The table lists the band gaps of 10 crystals that contain tungsten, calculated at the HSE06 level with the unnamed code. The crystal structures entering these calculations had been optimized with rVV10. The mean atomic mass is not a computed quantity but follows directly from the chemical formula. Calculations of this sort leave open whether all the crystals can be produced, as some of them have not been realised beyond theory.

\begin{tabular}{lrrr}
\hline
crystal & structure & band gap (eV) & mean atomic mass (u) \\
\hline
Cr3WO12 & Pm & 2.3 & 33 \\
CrWS4 & P-6m2 & 0.4 & 61 \\
WSnSeS3 & P3m1 & 0.0 & 80 \\
V3WTe4S4 & P3m1 & 0.0 & 81 \\
WS2 & P6\_3/mmc & 1.5 & 83 \\
TaWSeS3 & P3m1 & 0.0 & 90 \\
WMo3Te4Se4 & P3m1 & 0.8 & 108 \\
HfWTe2S2 & P3m1 & 0.0 & 114 \\
W4Te7Se & P3m1 & 0.8 & 142 \\
WTe2 & P6\_3/mmc & 1.2 & 146 \\
\hline
\end{tabular}

Crystals that contain sulfur, 6 in number, show a mean band gap of 0.3 eV, whereas the others show a mean of 1.3 eV. The present results reveal no clear association between mean atomic mass and band gap.